For 9 crystals with the fcc structure we calculated the lattice parameter a and density with PBEsol+D3(BJ) in VASP 6.6.1, and the results are in the table below.

| crystal | a (Å) | density (g/cm³) |
|---|---|---|
| Au | 4.04 | 19.9 |
| Li | 4.18 | 0.6 |
| S | 3.86 | 3.7 |
| Zn | 3.78 | 8.1 |
| Ag | 3.99 | 11.3 |
| Pt | 3.88 | 22.2 |
| Sb | 4.63 | 8.1 |
| Rh | 3.75 | 13.0 |
| Cd | 4.30 | 9.4 |

The density and the lattice parameter a show no obvious trend against each other in this set. Sb comes out with the largest lattice parameter a, at 4.63 Å, while Rh has the smallest lattice parameter a, at 3.75 Å.